### Table of band gaps for crystals of four elements

This table holds calculated band gaps for 9 crystals of four elements, obtained with WC in ABINIT. The structures had been relaxed beforehand with HSE06. The mean atomic mass was derived from the formula rather than computed.

```
crystal,band gap (eV),mean atomic mass (u)
Ti2SnPbO6 (I4mm),1.3,52
ZnBeTeSe (Pmm2),1.3,70
AlGaAg2S4 (I-4),1.4,55
Sr2TaAlO6 (P4/mmm),1.1,48
Al4GaAs3P2 (I-4m2),1.4,46
Sr2TaAlO6 (Fm-3m),3.6,48
ZnBeTeSe (I-4m2),1.5,70
AlGaAg2S4 (P222_1),1.4,55
Al4GaSb2As3 (I-4m2),0.6,65
```

No clear relation between band gap and mean atomic mass showed up in this table. Taken as a group, the 3 crystals that contain oxygen averaged 2.0 eV in band gap, the remaining ones 1.3 eV. Calculated with WC, band gaps are usually somewhat smaller than in measurements.